### Table of maximum gap near the Fermi level, outward shift of the neighbours and maximum shift of a host atom for point defects in crystals that contain germanium

For 6 point defects in crystals that contain germanium, we calculated the maximum gap near the Fermi level, outward shift of the neighbours and maximum shift of a host atom with rev-vdW-DF2, using CP2K, and collect the results in the following table.

```
crystal,crystal structure,defect,max. gap near the Fermi level (eV),mean outward shift of neighbours (Å),max. shift of a host atom (Å)
Ge2TeS,R3m,"Te-on-Ge antisite (6-fold site), cell of 28 atoms",0.352,0.178,0.274
Ge2Sb2Se5,–,"Sb-on-Ge antisite, sheet, cell of 36 atoms",0.656,0.063,0.142
GeSb2Se4,R3m,"Sb-on-Ge antisite, cell of 28 atoms",0.342,0.062,0.071
Ge2Sb2Te5,P-3m1,"Sb vacancy, cell of 35 atoms",0.456,-0.038,0.299
Ge2PbTe2Se,P3m1,"Se-on-Te antisite (6-fold site), cell of 24 atoms",0.694,-0.084,0.151
GeO2,I-42d,"O vacancy, cell of 23 atoms",3.454,-0.255,0.401
```

The maximum gap near the Fermi level ranges from 0.342 eV for the Sb-on-Ge antisite in GeSb2Se4 to 3.454 eV for the O vacancy in GeO2. Looking down the table, one sees that the maximum gap near the Fermi level mostly runs opposite to the outward shift of the neighbours: crystals with a larger outward shift of the neighbours usually have a smaller maximum gap near the Fermi level. The trend does not hold for the Te-on-Ge antisite in Ge2TeS and the Sb-on-Ge antisite in GeSb2Se4. Although the Te-on-Ge antisite in Ge2TeS has the larger outward shift of the neighbours of the two (0.178 Å against 0.062 Å), its maximum gap near the Fermi level is larger than that of the Sb-on-Ge antisite in GeSb2Se4 (0.352 eV against 0.342 eV). For the 3 crystals that contain antimony, the mean maximum gap near the Fermi level comes to 0.485 eV. The other crystals give a mean of 1.500 eV.